## Project table of crystals that contain oxygen with formation energy, maximum atomic spin moment, mean nearest-neighbour distance and density

The table below lists the formation energy, maximum atomic spin moment, mean nearest-neighbour distance and density of 15 crystals that contain oxygen, all calculated with PBEsol in VASP 6.6.1.

| crystal | formation energy (eV/atom) | max. spin moment of an atom (μB) | mean nearest-neighbour distance (Å) | density (g/cm³) |
|---|---|---|---|---|
| MnAlBi2O6 (Amm2) | −1.821 | 3.6 | 1.945 | 8.449 |
| NdGaO3 (R-3c) | −2.712 | 2.8 | 2.038 | 7.670 |
| GdYO3 (P3m1) | −3.604 | 6.8 | 2.278 | 7.203 |
| Ba2MnMoO6 (P4/mmm) | −2.455 | 3.3 | 2.126 | 6.826 |
| Ba2MnCrO6 (P4/mmm) | −2.315 | 2.9 | 2.104 | 6.673 |
| LaTiTaNbO8 (P2) | −3.025 | 0.6 | 1.971 | 6.564 |
| TaNbFe2O8 (Imm2) | −2.118 | 4.0 | 1.944 | 6.389 |
| VMoSn2O8 (Imm2) | −1.934 | 1.5 | 1.988 | 6.229 |
| MnSnO3 (R32) | −1.551 | 4.4 | 2.072 | 6.173 |
| FeSbO3 (P4mm) | −1.203 | 3.9 | 1.956 | 5.869 |
| Mn2CdO4 (I4_1/a) | −1.521 | 3.6 | 1.949 | 5.747 |
| ZnCoO2 (P3m1) | −1.038 | 2.5 | 1.948 | 5.646 |
| Li3Co2CuO6 (C2/m) | −1.441 | 0.7 | 1.939 | 5.059 |
| YScMn2O6 (P-3m1) | −2.672 | 3.5 | 1.959 | 4.864 |
| Ti2FeRuO6 (Cm) | −1.957 | 3.6 | 1.862 | 4.129 |

Of all the entries, GdYO3 has the largest maximum atomic spin moment, at 6.8 μB, and LaTiTaNbO8 has the smallest, at 0.6 μB. As far as this table goes, the maximum atomic spin moment and the mean nearest-neighbour distance are not related in any obvious way.